**Calculated substitution energy, maximum atomic spin moment and gap between filled and empty levels for point defects in crystals that contain titanium**

The table below lists the substitution energy, maximum atomic spin moment and gap between filled and empty levels of 10 point defects in crystals that contain titanium, which I calculated with PBEsol in Quantum ESPRESSO.

```
crystal	crystal structure	defect	substitution energy (eV)	max. spin moment of an atom (μB)	gap between filled and empty levels (eV)
ZrTiPb2O6	P4mm	Bi-doped, cell of 40 atoms	8.434	0.2	0.159
SrTiO3	cubic perovskite	Mn-doped, cell of 40 atoms	4.293	2.3	1.467
TiSiO4	P321	Ag-doped, cell of 36 atoms	12.386	0.7	0.495
TiO2	P4_2/mnm	N-doped, cell of 24 atoms	4.972	0.5	0.440
RbLaTiO4	I4mm	P-doped, cell of 35 atoms	6.225	0.5	0.000
Ba3ZrTi2O9	Cmm2	N-doped, cell of 30 atoms	5.080	0.6	0.527
Hf3TiO8	I-42m	Ta-doped, cell of 24 atoms	3.006	0.3	0.000
HfTi3O8	C222	P-doped, cell of 36 atoms	6.974	0.3	0.376
Cs2TiCl6	Fm-3m	O-doped, cell of 36 atoms	1.160	0.2	0.000
HfTiO4	P2_12_12	Ga-doped, cell of 24 atoms	5.955	0.1	0.000
```

Crystals with a larger maximum atomic spin moment mostly had a larger gap between filled and empty levels as well. One exception was P-doped RbLaTiO4: its maximum atomic spin moment was larger than that of Bi-doped ZrTiPb2O6 (0.5 μB against 0.2 μB), yet its gap between filled and empty levels was smaller (0.000 eV against 0.159 eV). Defect energies were computed for neutral defects, with atoms exchanged with the pure elements.